Each of the 7 crystals of three elements in the table was calculated with MACE-MPA-0 in MACE, and the columns give the resulting maximum zone-centre phonon frequency without LO shift, minimum optical phonon frequency and density.

```
crystal   structure  max. phonon at Γ, no LO shift (cm⁻¹)  min. optical phonon at Γ (cm⁻¹)  density (g/cm³)
Ta3NbO8        C2/m                                620.69                          -141.36             8.76
Li2AuP     P6_3/mmc                                386.93                           -25.99             6.43
Fe2CoPt        P4mm                                253.34                            44.20            11.77
Mn2AlGa2       Cmmm                                289.05                            55.20             6.46
ScBAs2           Cm                                809.96                            56.84             4.89
LaYO3         P-3m1                                554.06                            67.00             6.02
Mg2PbP2       P-4m2                                247.05                            68.46             4.78
```

Crystals with a higher density mostly have a lower minimum optical phonon frequency, though not without exception. Compare Fe2CoPt and Ta3NbO8: the density is 11.77 g/cm³ for Fe2CoPt and 8.76 g/cm³ for Ta3NbO8, yet the minimum optical phonon frequency of Fe2CoPt, 44.20 cm⁻¹, is higher than that of Ta3NbO8, -141.36 cm⁻¹. The phonon frequencies below follow the usual convention: imaginary values are written with a negative sign. Where one appears, the structure is not stable in this form.